For 6 crystals that contain zirconium, the density and net spin moment per atom were calculated with PBEsol in VASP 6.6.1, and the table gathers the results. The mean atomic mass is not a calculated result. It follows directly from the chemical formula.

```
crystal              mean atomic mass (u)  density (g/cm³)  net moment per atom (μB)
KZr2TiO6 (P4/mmm)                    36.5             4.57                       0.1
ZrMn6Al3As3 (P-6m2)                  55.9             6.75                       0.9
Ba2ZrRuO6 (Fm-3m)                    56.3             6.88                       0.2
Zr2FeNi3 (R-3m)                      69.1             8.52                       0.1
ZrHfVN3 (Imm2)                       60.4             9.18                       0.2
Zr2FePt3 (R-3m)                     137.3            13.93                       0.3
```

No other crystal in the table reaches the density of Zr2FePt3, 13.93 g/cm³, and none falls below that of KZr2TiO6, 4.57 g/cm³. Crystals with a higher density tend to have a higher mean atomic mass as well. ZrHfVN3 and Zr2FeNi3 do not fit the pattern. The density of ZrHfVN3, 9.18 g/cm³, is higher than that of Zr2FeNi3, 8.52 g/cm³, but its mean atomic mass is lower: 60.4 u versus 69.1 u. Zr2FeNi3 has heavier atoms than ZrHfVN3, yet it is the less dense crystal. The explanation lies in the volume per atom, 13.5 Å³ for Zr2FeNi3 and 10.9 Å³ for ZrHfVN3. Dividing the mean atomic mass by this larger volume gives Zr2FeNi3 the lower density.